**Results for crystals of space group P-62m: density, maximum zone-centre phonon frequency without LO shift and static permittivity**

For 6 crystals of space group P-62m, density, maximum zone-centre phonon frequency without LO shift and static permittivity were calculated with r2SCAN in the unnamed code and are tabulated below.

\begin{tabular}{lrrr}
\hline
crystal & density (g/cm³) & max. phonon at Γ, no LO shift (cm⁻¹) & static relative permittivity \\
\hline
Ca2AsH3O6 & 3.24 & 3865 & 26.94 \\
ThK2F6 & 4.95 & 446 & 8.04 \\
ThCs2F6 & 5.83 & 441 & 8.35 \\
CaF2 & 3.57 & 434 & 11.99 \\
SrF2 & 4.78 & 392 & 10.03 \\
BaF2 & 5.47 & 348 & 11.32 \\
\hline
\end{tabular}

A higher density mostly goes with a lower static permittivity. One case against the tendency is ThCs2F6 versus ThK2F6: density 5.83 g/cm³ against 4.95 g/cm³, but static permittivity 8.35 against 8.04, so the static permittivity of ThCs2F6 is higher. The series CaF2 3.57 g/cm³, SrF2 4.78 g/cm³, BaF2 5.47 g/cm³ shows a density that rises at every step down the group. The density spans from 3.24 g/cm³ for Ca2AsH3O6 to 5.83 g/cm³ for ThCs2F6.